# Results for crystals of two elements: band gaps

I computed the band gaps for 10 crystals of two elements with revPBE, using Quantum ESPRESSO, and collect the results in the following table. All structures were first relaxed with PBEsol, and I used them as they were. I did not calculate the mean atomic mass. It is fixed by the chemical formula alone.

```
crystal  structure  mean atomic mass (u)  band gap (eV)
VO2         rutile                 27.65          0.000
NiB           Pnma                 34.75          0.000
Si3Ge          R3m                 39.22          0.584
ZrO2        Pca2_1                 41.07          3.965
SnO2      P4_2/nmc                 50.24          1.071
CsO           Immm                 74.45          2.035
GaSb      wurtzite                 95.74          0.173
PtSi          Pnma                111.58          0.000
La8Te        P-62m                137.65          0.000
In2Pt3    P6_3/mmc                162.98          0.000
```

In this table I find no clear relation between the mean atomic mass and the band gap. Of the crystals in the table, 4 contain oxygen. Their mean band gap is 1.768 eV, against 0.126 eV for the remaining ones. The band gaps here come from revPBE, which usually gives smaller values than measurement.